# Crystals that contain iron compared by formation energy and mean nearest-neighbour distance

For 9 crystals that contain iron the table gives formation energy and mean nearest-neighbour distance. The numbers were calculated with PET-OMat-S, run in UPET 0.3.1.

<table>
<tr><th>crystal</th><th>structure</th><th>formation energy (eV/atom)</th><th>mean nearest-neighbour distance (Å)</th></tr>
<tr><td>Fe7Co</td><td>Im-3m</td><td>-0.019</td><td>2.4614</td></tr>
<tr><td>GaFe3</td><td>Fm-3m</td><td>-0.084</td><td>2.4897</td></tr>
<tr><td>Fe2CoPd</td><td>Cmcm</td><td>0.043</td><td>2.4758</td></tr>
<tr><td>LaFe4P12</td><td>Im-3</td><td>-0.645</td><td>2.2939</td></tr>
<tr><td>FeCo4</td><td>Immm</td><td>0.019</td><td>2.4771</td></tr>
<tr><td>Fe3Pt2Re3</td><td>Amm2</td><td>-0.080</td><td>2.5711</td></tr>
<tr><td>MnFe4CoPt2</td><td>P-6m2</td><td>0.018</td><td>2.5337</td></tr>
<tr><td>FeNi9Pt2</td><td>P4/mmm</td><td>-0.075</td><td>2.5188</td></tr>
<tr><td>MnFeCo2</td><td>P4/mmm</td><td>-0.060</td><td>2.4779</td></tr>
</table>

Fe3Pt2Re3 has the largest mean nearest-neighbour distance in the table, 2.5711 Å, while LaFe4P12 has the smallest, 2.2939 Å. In this table, mean nearest-neighbour distance and formation energy show no clear relation.